# Table of formation energy, lattice parameter a and density for crystals of space group P-4m2 that contain nickel

Calculations with PBE in Quantum ESPRESSO 7.5 supplied the formation energy, lattice parameter a and density of the 10 crystals of space group P-4m2 that contain nickel shown in the table. The mean atomic mass is determined by the formula and is independent of the calculations.

```
crystal	formation energy (eV/atom)	a (Å)	mean atomic mass (u)	density (g/cm³)
Ti2NiPtGe2	-0.76	4.099	82	8.3
FeNi3PdPt3	-0.12	3.784	115	14.2
NiPd2PtGe2	-0.46	3.742	102	11.3
Zr2NiPtGe2	-0.88	4.262	97	8.7
Hf2NiPtGe2	-0.83	4.251	126	11.4
CrFeNi3Pt3	-0.17	3.742	109	13.7
Fe2Ni3Pt3	-0.19	3.733	109	13.8
FeCoNi3Pt3	-0.12	3.712	110	14.0
Li3Mg2In2Ni	-0.24	4.556	45	4.3
TiFeNi3Pt3	-0.46	3.774	108	13.4
```

The lattice parameter a is largest for Li3Mg2In2Ni, with 4.556 Å, and smallest for FeCoNi3Pt3, with 3.712 Å. Crystals with a higher density generally have a smaller lattice parameter a. FeNi3PdPt3 has a higher density than NiPd2PtGe2 (14.2 g/cm³ against 11.3 g/cm³), yet its lattice parameter a is larger, at 3.784 Å against 3.742 Å. PBE generally yields slightly expanded volumes, and the densities it gives are accordingly somewhat underestimated. Calculations of this kind do not establish whether all of these crystals can be synthesized, and some of them exist only as theoretical structures.